**Computed maximum atomic spin moment, substitution energy, distance to the site's neighbours and change in volume per atom of manganese-doped crystals**

Using VASP with r2SCAN, we calculated the maximum atomic spin moment, substitution energy, distance to the site's neighbours and change in volume per atom of 7 manganese-doped crystals, and the results are collected in the table.

```
crystal    crystal structure                      defect  max. spin moment of an atom (μB)  substitution energy (eV)  mean distance to neighbours (Å)  change in volume (%)
TiTa2MoC2               P3m1  Mn-doped, cell of 24 atoms                             3.145                     1.384                             2.11                -0.788
Ti                       fcc  Mn-doped, cell of 27 atoms                             3.737                    -0.010                             2.91                -0.445
TiH2                fluorite  Mn-doped, cell of 24 atoms                             3.688                     1.364                             1.92                -0.425
TiTaC2                P4/mmm  Mn-doped, cell of 32 atoms                             3.195                     3.116                             2.19                -0.265
AlRu               CsCl type  Mn-doped, cell of 32 atoms                             3.047                     0.962                             2.57                -0.068
AlTlS2              P6_3/mmc  Mn-doped, cell of 32 atoms                             3.876                     1.003                             2.47                 0.279
Al5Cu                  P-3m1  Mn-doped, cell of 24 atoms                             3.279                    -0.184                             2.71                 0.424
```

Among all entries, Mn-doped TiTaC2 shows the highest substitution energy (3.116 eV) and Mn-doped Al5Cu the lowest (-0.184 eV). Sorting by distance to the site's neighbours shows a tendency: the larger the distance to the site's neighbours, the lower the substitution energy, with some departures. Mn-doped TiTaC2 and Mn-doped TiH2 run against this tendency: Mn-doped TiTaC2 has the larger distance to the site's neighbours of the two (2.19 Å against 1.92 Å), yet its substitution energy is higher (3.116 eV against 1.364 eV).

Energies refer to neutral defects and to atoms exchanged with the pure elements.